Each row is one of 14 crystals that contain indium, and the columns give the formation energy and density. The numbers are calculated, using MACE-MPA-0 as implemented in MACE.

```
crystal       structure  formation energy (eV/atom)  density (g/cm³)
InNi2Sb          Pmn2_1                       -0.14            8.759
Li7InO4            C2/m                       -1.48            2.412
AlIn2N3              Cm                       -0.40            5.862
In4Au4SnSb3        Amm2                       -0.13            9.190
AlInCu2Se4        P-3m1                       -0.36            4.887
MgSc2In2CdO8         Pm                       -2.39            5.031
AlGa6InN8            P1                       -0.56            5.804
In4AsP2N            R3m                       -0.04            5.183
ScIn2BiO6         P-3m1                       -2.03            6.651
YAlIn2N4           Pmm2                       -0.49            6.660
AlInAsN            P3m1                       -0.32            4.995
AlGa3InBP6           P1                       -0.30            3.789
ZrInNi4           F-43m                       -0.38            8.808
InCuO            P4_222                       -0.52            5.749
```

Sorting by formation energy tells you little about the density. The two don't follow each other in any obvious way in this set.